**Calculated net spin moments per atom of crystals of space group Cm that contain oxygen**

Using r2SCAN calculations run in VASP, the net spin moments per atom were determined for 8 crystals of space group Cm that contain oxygen. The results are shown below. The geometries were taken from an earlier relaxation with PBE+U. Unlike the other columns, the mean atomic mass does not come from the calculations. It is fixed by the formula of each crystal.

```
crystal     net moment per atom (μB)  mean atomic mass (u)
LiFe2P2O8                       0.00                 23.74
V5NiO9F3                        0.44                 28.58
Mn2FeAsO7                       1.18                 32.06
LuFe4B3O10                      0.00                 32.82
Rb2NiP2O7                       0.17                 33.63
Co4B3BiO10                      0.00                 35.40
CsV4O8                          0.39                 35.74
Zn8CoNiO10                      0.05                 40.03
```

The net spin moment per atom and the mean atomic mass do not appear to be related in any consistent way for these crystals.